Using PBE in VASP 6.6.1, we calculated the ionisation energy and surface energy of 6 films with (010) faces, and the results are listed below.

| crystal | crystal structure | film | ionisation energy (eV) | surface energy (J/m²) |
|---|---|---|---|---|
| LiAg3Br4(010) | C2/m | 4.1 Å | 6.30 | 0.096 |
| Ga2Se3(010) | Cc | 12.0 Å | 5.45 | 0.295 |
| Zn2SnO4(010) | Pbam | 14.6 Å | 6.20 | 0.417 |
| GaInAs2(010) | Cm | 6.3 Å | 4.95 | 0.511 |
| TaNbO5(010) | Cm | 5.8 Å | 6.23 | 0.609 |
| In2O3(010) | Pbcn | 5.6 Å | 6.26 | 1.166 |

The highest surface energy in the table belongs to In2O3(010) (1.166 J/m²). The lowest surface energy belongs to LiAg3Br4(010) (0.096 J/m²). Knowing the ionisation energy of a crystal in this set tells you little about its surface energy.